Density of states near the Fermi level and work function of films that contain arsenic

The table lists density of states near the Fermi level and work function for 10 films that contain arsenic, calculated with PBEsol in GPAW 26.7.0.

| crystal | crystal structure | film | DOS within 0.2 eV of the Fermi level (states/eV per atom) | work function (eV) |
|---|---|---|---|---|
| Al3InAs4(100) | I4/mmm | 13.4 Å | 0.5 | 4.581 |
| Mo2As2O(0001) | R-3m | 12.6 Å | 0.9 | 4.814 |
| Fe2Sb3As(010) | – | 13 Å, As at the surface | 0.6 | 4.628 |
| Mo2AsP(100) | Pmn2_1 | 4.9 Å | 0.6 | 4.618 |
| NbAs2(110) | I4/mmm | 12.0 Å | 0.5 | 4.354 |
| CdSn2As2(11-20) | R-3m | 4.0 Å | 0.4 | 4.471 |
| Nb2AsP(100) | Imm2 | 10.1 Å | 0.6 | 4.628 |
| Y2Al3BiAs(001) | – | 14 Å, Bi at the surface | 0.4 | 3.870 |
| Ni3As2P(10-10) | – | 9 Å, P at the surface | 0.7 | 5.252 |
| BaCu2As2(100) | I4/mmm | 4.2 Å | 0.5 | 3.189 |

Of all the entries, Ni3As2P(10-10) reaches the largest work function and BaCu2As2(100) the smallest, with 5.252 eV and 3.189 eV respectively. Crystals with a larger work function tend to have a higher density of states near the Fermi level as well, though not in every case. A departure from this pattern is seen for CdSn2As2(11-20) and BaCu2As2(100). Their work functions are 4.471 eV and 3.189 eV, so CdSn2As2(11-20) has the larger work function, but the densities of states near the Fermi level are 0.4 states/eV per atom and 0.5 states/eV per atom, so the density of states near the Fermi level of CdSn2As2(11-20) is lower.